Net spin moments per atom for a set of crystals of two elements

Calculations with LDA in Quantum ESPRESSO have given us the net spin moments per atom of 8 crystals of two elements, which are set out in the table below. We took the crystal structures as relaxed earlier with PBEsol. The column for mean atomic mass is derived from the formulas alone and required no calculation.

```
crystal,structure,net moment per atom (μB),mean atomic mass (u)
MnB2,P6/mmm,0.000,25.5
Ni3Ag4,I4/mmm,0.138,86.8
TiCd2,P6_3/mmc,0.388,90.9
Fe2Mo,P6_3/mmc,0.393,69.2
Ni3Pd,Cu3Au type,0.601,70.6
Co3As,Pm-3n,1.024,62.9
Mn2Sb,P4/nmm,1.523,77.2
MnFe2,Fmmm,1.621,55.5
```

Within this set, the mean atomic mass does not follow the net spin moment per atom in any recognisable way. Taking the mean net spin moment per atom separately, we obtain 1.048 μB for the 3 crystals that contain manganese and 0.509 μB for all others. Of all the entries, MnFe2 shows the largest net spin moment per atom, namely 1.621 μB, and MnB2 the smallest, namely 0.000 μB.